The table lists the formation energy, band gap and volume per atom of 10 crystals that contain selenium, calculated with mBEEF in VASP 6.6.1.

```
crystal,formation energy (eV/atom),band gap (eV),volume per atom (Å³)
CdHg2Se3 (Cmc2_1),-0.36,0.00,29.543
SiSeS (P4/mbm),0.50,0.00,19.225
Sn3Te2Se (I4/mmm),-0.24,0.00,30.286
Sc2GeTe2Se2 (R-3m),-0.61,0.00,31.311
Sn4TeSe3 (Cmmm),-0.28,0.00,28.427
Sn4Se5S3 (Cm),-0.35,0.99,26.211
KInSe2 (R-3m),-0.93,1.78,27.756
LaScSe3 (Pnma),-2.06,1.82,26.318
Ga2TeSe2 (I4_1md),-0.55,2.27,30.100
Li2Al2SeS3 (C2),-1.44,4.28,20.391
```

Of the crystals listed, SiSeS has the highest formation energy (0.50 eV/atom) and LaScSe3 the lowest formation energy (-2.06 eV/atom). The formation energy is mostly lower where the band gap is larger, though not in every case. The tendency does not hold for Sn4Se5S3 and Sc2GeTe2Se2. The band gap of Sn4Se5S3 is larger, 0.99 eV against 0.00 eV, but its formation energy, -0.35 eV/atom, is higher than that of Sc2GeTe2Se2, -0.61 eV/atom.